**Table of minimum direct gaps for crystals of two elements**

This report covers 19 crystals of two elements. Their minimum direct gaps were obtained from rev-vdW-DF2 calculations carried out with Quantum ESPRESSO. The mean atomic mass in the table is not a result of the calculations but follows directly from the formula.

| crystal | structure | mean atomic mass (u) | minimum direct gap (eV) |
|---|---|---|---|
| InSe | R3m | 96.9 | 0.16 |
| InSe | P-6m2 | 96.9 | 0.17 |
| PbTe | rock salt | 167.4 | 0.80 |
| WS3 | P4/ncc | 70.0 | 0.85 |
| BP | R3m | 20.9 | 0.87 |
| InSe | C2/m | 96.9 | 1.04 |
| MoO3 | P2_1/c | 36.0 | 1.57 |
| PbO | Cmce | 111.6 | 1.80 |
| WS2 | P6_3/mmc | 82.7 | 1.80 |
| SiP | R3m | 29.5 | 1.97 |
| SiSe2 | I-42d | 62.0 | 2.38 |
| ZrBr4 | P2/c | 82.2 | 2.73 |
| TeCl4 | I4_1/amd | 53.9 | 2.87 |
| BeS | NiAs type | 20.5 | 3.54 |
| ZnCl2 | R-3m | 45.4 | 4.11 |
| BN | Fmm2 | 12.4 | 4.54 |
| NaCl | rock salt | 29.2 | 5.01 |
| B2O3 | R-3c | 13.9 | 5.06 |
| GeH4 | P2_12_12_1 | 15.3 | 5.57 |

A lower mean atomic mass is usually found in the crystals with a larger minimum direct gap, although not in every case. The tendency does not hold for ZrBr4 and BP. The minimum direct gap of ZrBr4 is larger, 2.73 eV compared with 0.87 eV, but its mean atomic mass, 82.2 u, is higher than that of BP, 20.9 u.